The values of minimum direct gap, electron affinity and ionisation energy in this table are calculated, not measured. They come from PBEsol runs in GPAW for 10 films that contain barium. All calculations start from structures that had been relaxed with PBE.

| crystal | crystal structure | film | minimum direct gap (eV) | electron affinity (eV) | ionisation energy (eV) |
|---|---|---|---|---|---|
| BaCd2Sb2(10-11) | P-3m1 | 11.2 Å | 0.76 | 3.45 | 3.890 |
| BaAg2S2(11-20) | P-3m1 | 8.8 Å | 0.99 | 3.13 | 4.120 |
| BaTe(110) | rock salt | 12.5 Å | 1.20 | 2.69 | 3.889 |
| Ba2PbO4(001) | I4/mmm | 20.1 Å | 1.28 | 2.85 | 4.061 |
| BaO(110) | rock salt | 9.9 Å | 1.48 | 1.25 | 2.693 |
| Ba2S3(110) | I4_1md | 6.5 Å | 1.66 | 2.36 | 4.021 |
| Ba2TiO4(001) | I4/mmm | 6.7 Å | 1.92 | 1.51 | 3.361 |
| Ba2SnO4(001) | I4/mmm | 13.4 Å | 2.39 | 1.43 | 3.738 |
| BaCl2(110) | fluorite | 15.5 Å | 4.76 | 1.42 | 6.178 |
| BaF2(111) | fluorite | 14.4 Å | 6.17 | 1.13 | 7.265 |

Where the minimum direct gap is larger, the electron affinity is mostly smaller. Ba2TiO4(001) and BaO(110) do not fit the tendency. The minimum direct gap is 1.92 eV for Ba2TiO4(001) and 1.48 eV for BaO(110). The electron affinity is 1.51 eV for Ba2TiO4(001) and 1.25 eV for BaO(110), so the electron affinity of Ba2TiO4(001) is larger. The largest minimum direct gap here is 6.17 eV, for BaF2(111). The smallest is 0.76 eV, for BaCd2Sb2(10-11).